Below are the net spin moment per atom and density of states near the Fermi level of 10 crystals of two elements, obtained from PBE calculations in VASP 6.6.1. All structures were first relaxed with PBEsol and then used for these calculations. The mean atomic mass requires no calculation, since the formula alone fixes it.

| crystal | net moment per atom (μB) | mean atomic mass (u) | DOS within 0.2 eV of the Fermi level (states/eV per atom) |
|---|---|---|---|
| TiAu (Pmma) | 0.32 | 122.42 | 0.94 |
| ZrMn2 (cubic Laves) | 0.47 | 67.03 | 1.05 |
| Mn3Ge (Cu3Au type) | 1.26 | 59.36 | 1.07 |
| FeNi3 (R-3m) | 1.08 | 57.98 | 1.18 |
| Fe4Ni (C2/m) | 2.10 | 56.41 | 1.05 |
| Fe7Ni (Cmmm) | 2.19 | 56.20 | 1.10 |
| Mn3Al (I4/mmm) | 0.35 | 47.95 | 0.95 |
| Al2Ni3 (P4/mmm) | 0.02 | 46.01 | 0.64 |
| AlCo (C2/m) | 0.22 | 42.96 | 1.00 |
| MnSi (P2_13) | 0.47 | 41.51 | 0.62 |

Fe7Ni has the largest net spin moment per atom in the table, at 2.19 μB, and Al2Ni3 the smallest, at 0.02 μB. Crystals with a larger net spin moment per atom tend to have a higher density of states near the Fermi level as well.

One departure from this trend concerns MnSi and AlCo. Although the net spin moment per atom of MnSi is larger (0.47 μB versus 0.22 μB), its density of states near the Fermi level is lower (0.62 states/eV per atom versus 1.00 states/eV per atom). The 3 crystals that contain iron have a mean net spin moment per atom of 1.79 μB, the others one of 0.44 μB.